For 7 crystals of space group P4/mmm, we calculated the density of states near the Fermi level, mean nearest-neighbour distance and Fermi velocity with PBE, using SIESTA. The results are collected in the table.

| crystal | DOS within 0.2 eV of the Fermi level (states/eV per atom) | mean nearest-neighbour distance (Å) | mean Fermi velocity (×10⁵ m/s) |
|---|---|---|---|
| In3Au | 0.41 | 3.1001 | 9.928 |
| TaNbC2 | 0.34 | 2.2409 | 8.491 |
| Al2Ru | 0.37 | 2.5573 | 8.061 |
| IrRu | 0.95 | 2.7123 | 6.701 |
| TaPtSi2 | 0.51 | 2.6812 | 5.434 |
| TaAl2Rh | 0.53 | 2.7822 | 4.882 |
| CdHgO2 | 0.15 | 2.4192 | 3.385 |

Of all crystals in the table, In3Au has the largest mean nearest-neighbour distance (3.1001 Å), and TaNbC2 has the smallest mean nearest-neighbour distance (2.2409 Å). Crystals with a larger mean nearest-neighbour distance tend to have a higher density of states near the Fermi level as well. Not every pair fits. Take In3Au (mean nearest-neighbour distance 3.1001 Å, density of states near the Fermi level 0.41 states/eV per atom) and IrRu (mean nearest-neighbour distance 2.7123 Å, density of states near the Fermi level 0.95 states/eV per atom): In3Au has the larger mean nearest-neighbour distance, yet its density of states near the Fermi level is lower. Compare IrRu and TaPtSi2. Their mean nearest-neighbour distance is almost equal, at 2.7123 Å and 2.6812 Å, while the density of states near the Fermi level is 0.95 states/eV per atom for IrRu and 0.51 states/eV per atom for TaPtSi2.